For 6 crystals of three elements, we calculated the net spin moment per atom, degree of spin polarisation near the Fermi level and density of states near the Fermi level with PW91 in VASP 6.6.1, and the results are collected below. The crystal structures were relaxed beforehand with PBEsol. No calculation is needed for the mean atomic mass, which is fixed by the chemical formula.

```
crystal	structure	net moment per atom (μB)	degree of spin polarisation (%)	DOS within 0.2 eV of the Fermi level (states/eV per atom)	mean atomic mass (u)
CoNi2Pt2	Imm2	0.76	62	1.320	113.3
Co3Ag3Sb2	P4mm	0.43	49	1.008	93.0
NiCuAg	P3m1	0.05	15	0.613	76.7
CoCu2Ag	P2	0.35	60	0.832	73.5
FeCuSe2	P-42m	0.58	12	0.904	69.3
MnFeGe4	I422	0.38	19	0.537	66.9
```

The density of states near the Fermi level ranges from 0.537 states/eV per atom for MnFeGe4 up to 1.320 states/eV per atom for CoNi2Pt2. Crystals with a higher density of states near the Fermi level mostly show a higher mean atomic mass as well, with some exceptions. One exception is FeCuSe2 against NiCuAg: FeCuSe2 has the higher density of states near the Fermi level (0.904 states/eV per atom against 0.613 states/eV per atom), yet its mean atomic mass is lower, at 69.3 u compared with 76.7 u. The mean density of states near the Fermi level is 1.053 states/eV per atom for the 3 crystals that contain cobalt and 0.685 states/eV per atom for all the others.